## Table of mean nearest-neighbour distance and surface energy for films that contain oxygen

We look at 10 films that contain oxygen in this table. The mean nearest-neighbour distance and surface energy were calculated with rigid-ion Morse, using LAMMPS 22 Jul 2025.

```
crystal,crystal structure,film,mean nearest-neighbour distance (Å),surface energy (J/m²)
MgZnO2(100),Cmmm,11.6 Å,1.9146,2.90
SiO2(100),I4_1/amd,7.1 Å,1.6720,1.78
ZrTiO4(100),I-4m2,5.9 Å,1.9013,1.74
CaO(110),rock salt,13.3 Å,2.3622,1.47
MgO(10-10),wurtzite,14.3 Å,1.9625,1.22
CoO(001),rock salt,12.5 Å,2.1178,1.00
ZrO2(001),Pnma,14.5 Å,2.0414,0.93
Li2GeO3(100),Cmc2_1,14.5 Å,1.7816,0.73
Li2SnO3(100),Cmc2_1,15.1 Å,1.9193,0.70
TiO2(001),C2/m,12.5 Å,1.8259,0.66
```

The highest surface energy belongs to MgZnO2(100) (2.90 J/m²). The lowest surface energy belongs to TiO2(001) (0.66 J/m²). There is no clear link between the mean nearest-neighbour distance and the surface energy here. Here is a pair with almost the same mean nearest-neighbour distance: ZrTiO4(100) at 1.9013 Å, Li2SnO3(100) at 1.9193 Å. The surface energy tells them apart. It is 1.74 J/m² for ZrTiO4(100) and 0.70 J/m² for Li2SnO3(100).